Computed Grüneisen parameter, formation energy and maximum zone-centre phonon frequency without LO shift for crystals that contain lithium

The following table holds 8 crystals that contain lithium together with their Grüneisen parameter, formation energy and maximum zone-centre phonon frequency without LO shift, all calculated by me with PET-OMAD-S in UPET.

```
crystal     structure  Grüneisen parameter at 300 K  formation energy (eV/atom)  max. phonon at Γ, no LO shift (cm⁻¹)
LiMgP    half-Heusler                         1.232                     -0.7672                                   342
LiAl2Rh       Heusler                         1.613                     -0.6991                                   446
LiCdBi   half-Heusler                         1.006                     -0.2637                                   219
LiPt2     cubic Laves                         1.199                     -0.3648                                   283
LiAl2Pt       Heusler                         1.714                     -0.8229                                   418
LiZnP    half-Heusler                         1.452                     -0.5566                                   375
Li3In2           R-3m                         1.391                     -0.3325                                   357
LiAlSi   half-Heusler                         1.059                     -0.2055                                   372
```

Among these crystals, the Grüneisen parameter of LiAl2Pt is largest, at 1.714, while that of LiCdBi is smallest, at 1.006. Crystals with a higher maximum zone-centre phonon frequency without LO shift mostly have a larger Grüneisen parameter as well. Not every pair follows this. For LiAlSi the maximum zone-centre phonon frequency without LO shift is 372 cm⁻¹ and for LiMgP it is 342 cm⁻¹, so LiAlSi has the higher maximum zone-centre phonon frequency without LO shift, yet the Grüneisen parameter of LiAlSi, 1.059, is smaller than that of LiMgP, 1.232.